# Results for films that contain gallium: band gap and mean nearest-neighbour distance

This section reports band gap and mean nearest-neighbour distance of 12 films that contain gallium, computed with PBEsol in Quantum ESPRESSO.

```
crystal,crystal structure,film,band gap (eV),mean nearest-neighbour distance (Å)
GaNi2Sb(100),Pmn2_1,7.3 Å,0.000,2.407
TiGaSb(100),Fdd2,7.9 Å,0.000,2.670
GaAlN2(010),Pmc2_1,5.4 Å,2.333,1.834
GaP(11-20),wurtzite,5.7 Å,1.041,2.327
AlGa2In2P5(11-20),R3m,4.0 Å,1.852,2.333
Ga2In2SbAs3(010),Cm,8.4 Å,0.922,2.526
ScGaN2(100),Pmn2_1,10.0 Å,2.441,1.942
GaN(110),zinc blende,4.8 Å,1.293,1.874
Ga2PN(11-20),R3m,5.3 Å,0.686,2.010
Al3GaInAs5(100),Imm2,6.1 Å,0.000,2.475
MnGaCo2(110),Heusler,4.0 Å,0.000,2.406
Ga3AsP2(100),I-4m2,3.9 Å,1.683,2.305
```

- Crystals with a larger band gap tend to have a smaller mean nearest-neighbour distance, though not in every case.
- AlGa2In2P5(11-20) and Ga2PN(11-20) do not follow this tendency. AlGa2In2P5(11-20) has the larger band gap (1.852 eV against 0.686 eV), but its mean nearest-neighbour distance (2.333 Å) is larger than that of Ga2PN(11-20) (2.010 Å).
- The 4 crystals that contain nitrogen have a mean band gap of 1.688 eV. For the others the mean is 0.687 eV.